I calculated the band gaps of 6 crystals with the cubic perovskite structure that contain oxygen with RPBE in Elk and list the results in the table below. The geometries come from an earlier relaxation with PBEsol, not from the method used for the properties. Unlike the other columns, the mean atomic mass requires no calculation and is derived from the formula alone.

| crystal | band gap (eV) | mean atomic mass (u) |
|---|---|---|
| CaSnO3 | 1.80 | 41 |
| LaAlO3 | 3.64 | 43 |
| BaTiO3 | 1.86 | 47 |
| GeSnO3 | 1.83 | 48 |
| SrSnO3 | 1.45 | 51 |
| BaSnO3 | 0.90 | 61 |

I find the largest band gap for LaAlO3 and the smallest for BaSnO3, at 3.64 eV and 0.90 eV respectively. In general, the mean atomic mass is lower where the band gap is larger, although the trend is not strict. An exception: BaTiO3 has a larger band gap than CaSnO3 (1.86 eV against 1.80 eV), yet its mean atomic mass of 47 u is higher than the 41 u of CaSnO3. Along the series CaSnO3 1.80 eV, SrSnO3 1.45 eV, BaSnO3 0.90 eV, the band gap falls at every step.